# Density and volume per atom of crystals that contain nitrogen

The density and volume per atom shown below were not measured but calculated, with PBE in the unnamed code, for 8 crystals that contain nitrogen. The mean atomic mass is listed only for comparison, since it can be found from the formula without any calculation.

\begin{tabular}{lrrr}
\hline
crystal & density (g/cm³) & mean atomic mass (u) & volume per atom (Å³) \\
\hline
Ta2AlN3 (P6/mmm) & 9.77 & 71.8 & 12.2 \\
TaMn2N3 (P6/mmm) & 7.09 & 55.5 & 13.0 \\
HfAl5N6 (P-3m1) & 6.08 & 33.1 & 9.1 \\
GaN (P4/nmm) & 5.15 & 41.9 & 13.5 \\
SiN (WC type) & 3.99 & 21.0 & 8.8 \\
AlGa2N2 (P4/mmm) & 3.88 & 38.9 & 16.6 \\
CaSc2N2 (P-3m1) & 3.30 & 31.6 & 15.9 \\
Si4N (Immm) & 2.40 & 25.3 & 17.5 \\
\hline
\end{tabular}

If we sort the table by density, Ta2AlN3 comes out on top with 9.77 g/cm³, and Si4N sits at the bottom with 2.40 g/cm³. There is a clear trend between the density and the mean atomic mass. On the whole, the crystals with a higher density also show a higher mean atomic mass. Not every pair follows the trend, however. SiN has a higher density than CaSc2N2, with 3.99 g/cm³ compared with 3.30 g/cm³, but its mean atomic mass of 21.0 u is lower than the 31.6 u of CaSc2N2. Why is CaSc2N2 less dense than SiN even though its atoms are heavier? Density is the mean atomic mass divided by the volume per atom, and each atom of CaSc2N2 occupies 15.9 Å³, against 8.8 Å³ in SiN. The larger volume per atom accounts for the lower density. If we separate the crystals that contain aluminium from the others, we find a mean density of 6.58 g/cm³ for these 3 and 4.39 g/cm³ for the remaining ones.